### Results for crystals of space group R3: volume per atom, elastic constant C12 and elastic constant C33

In the table I have put together the volume per atom, elastic constant C12 and elastic constant C33 of 8 crystals of space group R3. I calculated every value myself in UPET at the PET-MAD-S 1.6+D3(BJ) level.

\begin{tabular}{lrrr}
\hline
crystal & volume per atom (Å³) & C12 (GPa) & C33 (GPa) \\
\hline
Al3Ga3WO12 & 9.434 & 146 & 332.5 \\
Ru4Ge3C & 13.396 & 142 & 386.1 \\
NaLiHfMoO6 & 11.390 & 52 & 194.4 \\
SbAsI6 & 38.784 & 7 & 22.4 \\
BiSbI6 & 41.550 & 7 & 19.3 \\
NaLiTiMoO6 & 10.700 & 62 & 194.7 \\
Hg3SeS2 & 26.857 & 47 & 84.5 \\
NaLiZrMoO6 & 11.521 & 54 & 180.5 \\
\hline
\end{tabular}

The crystals NaLiTiMoO6 62 GPa, NaLiZrMoO6 54 GPa, NaLiHfMoO6 52 GPa differ only in one element, which moves down a group. Along this series the elastic constant C12 decreases every time. In general I found that a higher elastic constant C33 goes together with a higher elastic constant C12, but not in every case. For Ru4Ge3C and Al3Ga3WO12, the relation is reversed. The elastic constant C33 of Ru4Ge3C is higher (386.1 GPa against 332.5 GPa), but its elastic constant C12 is lower (142 GPa against 146 GPa).